Table of volume per atom, minimum optical phonon frequency, maximum zone-centre phonon frequency without LO shift and formation energy, crystals of space group R3m

The table below lists the volume per atom, minimum optical phonon frequency, maximum zone-centre phonon frequency without LO shift and formation energy of 17 crystals of space group R3m, calculated with PET-OMat-S+D3(BJ) in UPET.

```json
[
  {"crystal": "Si7SnC8", "volume per atom (Å³)": 10.9, "min. optical phonon at Γ (cm⁻¹)": 80, "max. phonon at Γ, no LO shift (cm⁻¹)": 934, "formation energy (eV/atom)": -0.105},
  {"crystal": "Y2GaInN4", "volume per atom (Å³)": 12.8, "min. optical phonon at Γ (cm⁻¹)": -52, "max. phonon at Γ, no LO shift (cm⁻¹)": 594, "formation energy (eV/atom)": -0.922},
  {"crystal": "ScInN2", "volume per atom (Å³)": 15.0, "min. optical phonon at Γ (cm⁻¹)": 103, "max. phonon at Γ, no LO shift (cm⁻¹)": 582, "formation energy (eV/atom)": -0.894},
  {"crystal": "VBiC2", "volume per atom (Å³)": 16.2, "min. optical phonon at Γ (cm⁻¹)": 99, "max. phonon at Γ, no LO shift (cm⁻¹)": 748, "formation energy (eV/atom)": 0.960},
  {"crystal": "ScAsTeSe2", "volume per atom (Å³)": 24.0, "min. optical phonon at Γ (cm⁻¹)": 54, "max. phonon at Γ, no LO shift (cm⁻¹)": 261, "formation energy (eV/atom)": -0.737},
  {"crystal": "AlGaSbP", "volume per atom (Å³)": 24.2, "min. optical phonon at Γ (cm⁻¹)": 63, "max. phonon at Γ, no LO shift (cm⁻¹)": 386, "formation energy (eV/atom)": -0.231},
  {"crystal": "BiSbS3", "volume per atom (Å³)": 24.7, "min. optical phonon at Γ (cm⁻¹)": 47, "max. phonon at Γ, no LO shift (cm⁻¹)": 277, "formation energy (eV/atom)": -0.403},
  {"crystal": "GaSbTeSe2", "volume per atom (Å³)": 25.2, "min. optical phonon at Γ (cm⁻¹)": 43, "max. phonon at Γ, no LO shift (cm⁻¹)": 215, "formation energy (eV/atom)": -0.260},
  {"crystal": "Ga4InSbAs4", "volume per atom (Å³)": 25.2, "min. optical phonon at Γ (cm⁻¹)": 32, "max. phonon at Γ, no LO shift (cm⁻¹)": 261, "formation energy (eV/atom)": -0.196},
  {"crystal": "GaInSe3", "volume per atom (Å³)": 25.4, "min. optical phonon at Γ (cm⁻¹)": 31, "max. phonon at Γ, no LO shift (cm⁻¹)": 281, "formation energy (eV/atom)": -0.523},
  {"crystal": "As2Te2Se", "volume per atom (Å³)": 25.5, "min. optical phonon at Γ (cm⁻¹)": 34, "max. phonon at Γ, no LO shift (cm⁻¹)": 226, "formation energy (eV/atom)": -0.044},
  {"crystal": "YBiSe2S", "volume per atom (Å³)": 26.9, "min. optical phonon at Γ (cm⁻¹)": 52, "max. phonon at Γ, no LO shift (cm⁻¹)": 249, "formation energy (eV/atom)": -1.222},
  {"crystal": "BiSb3Se6", "volume per atom (Å³)": 26.9, "min. optical phonon at Γ (cm⁻¹)": 20, "max. phonon at Γ, no LO shift (cm⁻¹)": 209, "formation energy (eV/atom)": -0.308},
  {"crystal": "ScSbTe2S", "volume per atom (Å³)": 27.3, "min. optical phonon at Γ (cm⁻¹)": 54, "max. phonon at Γ, no LO shift (cm⁻¹)": 262, "formation energy (eV/atom)": -0.698},
  {"crystal": "Sb3AsTe4Se2", "volume per atom (Å³)": 29.0, "min. optical phonon at Γ (cm⁻¹)": 22, "max. phonon at Γ, no LO shift (cm⁻¹)": 192, "formation energy (eV/atom)": -0.133},
  {"crystal": "Bi2TeSeS", "volume per atom (Å³)": 29.0, "min. optical phonon at Γ (cm⁻¹)": 40, "max. phonon at Γ, no LO shift (cm⁻¹)": 203, "formation energy (eV/atom)": -0.382},
  {"crystal": "BiSb3Te4S2", "volume per atom (Å³)": 29.6, "min. optical phonon at Γ (cm⁻¹)": 14, "max. phonon at Γ, no LO shift (cm⁻¹)": 216, "formation energy (eV/atom)": -0.198}
]
```

There is a general tendency for the volume per atom to be smaller in crystals whose maximum zone-centre phonon frequency without LO shift is higher. ScSbTe2S and GaSbTeSe2 run against this tendency. ScSbTe2S has the higher maximum zone-centre phonon frequency without LO shift of the two (262 cm⁻¹ against 215 cm⁻¹), yet its volume per atom is larger (27.3 Å³ against 25.2 Å³). Taking the 7 crystals that contain tellurium as a group gives a mean volume per atom of 27.1 Å³, compared with 20.8 Å³ for the rest of the table. BiSb3Te4S2 shows the largest volume per atom, 29.6 Å³, whereas Si7SnC8 shows the smallest, 10.9 Å³. In the table of phonon frequencies, a negative entry stands for an imaginary frequency, and any such entry means the structure is not stable as given.